The table lists the density, mean nearest-neighbour distance and Fermi velocity of 14 crystals of space group C2/m, which we calculate with PBE in VASP 6.6.1.

```
crystal	density (g/cm³)	mean nearest-neighbour distance (Å)	mean Fermi velocity (×10⁵ m/s)
CoNi2Pt	12.56	2.530	2.52
CoRu	10.85	2.536	3.08
S	2.62	2.266	4.57
AlRh	7.72	2.574	5.07
InAuS2	7.43	2.601	5.11
GaAuS2	7.44	2.513	5.50
Se	5.65	2.678	5.89
GaAuSe2	8.47	2.670	6.35
NiAg2Hg	11.61	2.732	6.49
GaAuTe2	8.68	2.914	8.12
AlCu2Pt	10.73	2.587	8.32
AlSn	5.19	2.820	9.59
Al3Ag	4.65	2.853	11.16
Ga2InAg	7.32	2.962	12.12
```

Ga2InAg has the highest Fermi velocity in the table, 12.12 ×10⁵ m/s, and CoNi2Pt has the lowest Fermi velocity, 2.52 ×10⁵ m/s. In most cases, a higher Fermi velocity goes with a larger mean nearest-neighbour distance. The tendency does not hold for AlCu2Pt and Se. Although AlCu2Pt has the higher Fermi velocity of the two, 8.32 ×10⁵ m/s against 5.89 ×10⁵ m/s, its mean nearest-neighbour distance of 2.587 Å is smaller than the 2.678 Å of Se. With one element moving down its group, the Fermi velocity rises each time, as the series GaAuS2 5.50 ×10⁵ m/s, GaAuSe2 6.35 ×10⁵ m/s, GaAuTe2 8.12 ×10⁵ m/s shows. We split the table into the 3 crystals that contain silver and the others. The mean Fermi velocity is 9.92 ×10⁵ m/s for the first group and 5.83 ×10⁵ m/s for the second.